Worked example: mean nearest-neighbour distance, formation energy and density of crystals that contain hafnium

The values in the table are not measured but calculated: mean nearest-neighbour distance, formation energy and density for 16 crystals that contain hafnium, obtained with PBEsol in Quantum ESPRESSO 7.5. No calculation is needed for the mean atomic mass, which is determined by the formula alone.

| crystal | structure | mean atomic mass (u) | mean nearest-neighbour distance (Å) | formation energy (eV/atom) | density (g/cm³) |
|---|---|---|---|---|---|
| HfGe3O8 | Amm2 | 43.7 | 1.851 | -2.00 | 7.00 |
| HfHgO3 | R-3c | 85.4 | 2.114 | -2.26 | 10.96 |
| SrHf2PbO6 | Amm2 | 74.8 | 2.152 | -3.06 | 9.01 |
| Hf2TiNbN4 | Pmmm | 69.2 | 2.183 | -1.76 | 10.75 |
| HfNb3N4 | R-3m | 64.2 | 2.198 | -1.40 | 9.95 |
| Hf3Nb3CN5 | P2/m | 74.7 | 2.198 | -1.48 | 11.20 |
| NaHfCuN2 | P-4m2 | 58.6 | 2.199 | -0.66 | 6.36 |
| CaHfN2 | I4_1/amd | 61.6 | 2.217 | -1.67 | 8.08 |
| HfTa2NbC4 | I4/mmm | 85.2 | 2.239 | -0.77 | 12.59 |
| ZrHf2C2N | I4mm | 81.0 | 2.276 | -1.35 | 11.11 |
| ZrHf2TiS8 | I-42m | 62.7 | 2.424 | -1.34 | 5.28 |
| Hf5TiSi4 | P4/m | 105.3 | 2.583 | -0.86 | 10.15 |
| Mg2HfGeSe6 | R3 | 77.4 | 2.600 | -0.85 | 5.56 |
| HfAlTlAs2 | P-4m2 | 111.9 | 2.725 | -0.16 | 7.14 |
| HfGaAu2 | Heusler | 160.5 | 2.832 | -0.44 | 15.24 |
| SrHfSb2Te2 | P4mm | 127.5 | 3.048 | -0.78 | 7.67 |

- In this set, no crystal has a mean nearest-neighbour distance above that of SrHfSb2Te2 (3.048 Å), and none has one below that of HfGe3O8 (1.851 Å).
- On the whole, a larger mean nearest-neighbour distance goes with a higher formation energy in this table.
- Check ZrHf2TiS8 and NaHfCuN2 for yourself. ZrHf2TiS8 has the larger mean nearest-neighbour distance (2.424 Å, against 2.199 Å for NaHfCuN2), yet its formation energy (-1.34 eV/atom) is lower than that of NaHfCuN2 (-0.66 eV/atom).
- Look at SrHf2PbO6 (mean nearest-neighbour distance 2.152 Å, formation energy -3.06 eV/atom) and Hf2TiNbN4 (mean nearest-neighbour distance 2.183 Å, formation energy -1.76 eV/atom): close in the one, clearly apart in the other.

These results do not settle whether each crystal can be made, and a few of them exist only on paper.